Calculated density, mean nearest-neighbour distance and formation energy for crystals that contain molybdenum

The table below lists the density, mean nearest-neighbour distance and formation energy of 11 crystals that contain molybdenum, calculated with MACE-MPA-0 in MACE.

```
crystal            density (g/cm³)  mean nearest-neighbour distance (Å)  formation energy (eV/atom)
WMoC (Pna2_1)               12.827                               2.1132                      -0.110
TiVMo6N8 (P-3m1)             8.294                               2.1464                      -0.582
NbW2Mo3C6 (P3m1)            10.816                               2.1885                      -0.118
MnMoGe2 (P2_1)               8.270                               2.4910                      -0.164
TiNbVMoSi4 (Pmm2)            5.709                               2.5539                      -0.307
VMo2Si5Ge (Cm)               6.224                               2.5768                      -0.433
ZrMoSi4 (P2)                 5.534                               2.5804                      -0.443
W3MoSi8 (C2/m)               8.926                               2.6089                      -0.400
NiAgMo2 (Pmm2)               9.924                               2.6544                       0.327
W2Mo (Cmmm)                 16.137                               2.7422                       0.000
TaMo3 (R-3m)                11.931                               2.7584                      -0.085
```

As a rule, though not without exception, a crystal with a higher formation energy also has a higher density. An exception: TiNbVMoSi4 has a higher formation energy than TiVMo6N8 (-0.307 eV/atom and -0.582 eV/atom), but the density of TiNbVMoSi4, 5.709 g/cm³, is lower than that of TiVMo6N8, 8.294 g/cm³.